# Table of substitution energy and distance to the site's neighbours for point defects in crystals that contain phosphorus

Using GPAW and r2SCAN, the substitution energy and distance to the site's neighbours were calculated for 8 point defects in crystals that contain phosphorus, as listed in the table below.

| crystal | crystal structure | defect | substitution energy (eV) | mean distance to neighbours (Å) |
|---|---|---|---|---|
| TaNbP4 | Cm | Hf-doped, cell of 36 atoms | 0.02 | 2.8080 |
| ZrOsP | P-62m | Se-doped, cell of 27 atoms | 1.91 | 2.6323 |
| NbP | I4_1md | Hf-doped, cell of 36 atoms | -0.22 | 2.5876 |
| CaCuP | P6_3/mmc | S-doped, cell of 24 atoms | 0.04 | 2.3936 |
| Zn2PBr | P3m1 | As-doped, cell of 36 atoms | 0.18 | 2.3677 |
| B5As2P3 | Imm2 | S-doped, cell of 30 atoms | 1.99 | 2.0239 |
| B6P | R-3m | Si-doped, cell of 28 atoms | 3.97 | 1.9727 |
| B2PN | R3m | Ge-doped, cell of 52 atoms | 6.00 | 1.8502 |

A larger distance to the site's neighbours tends to come with a lower substitution energy in this table. Se-doped ZrOsP and S-doped CaCuP go against this: Se-doped ZrOsP has a distance to the site's neighbours of 2.6323 Å and S-doped CaCuP one of 2.3936 Å, but the substitution energy is 1.91 eV for Se-doped ZrOsP and 0.04 eV for S-doped CaCuP, so that of Se-doped ZrOsP is higher. All defects here are neutral. Their energies refer to atoms exchanged with the pure elements.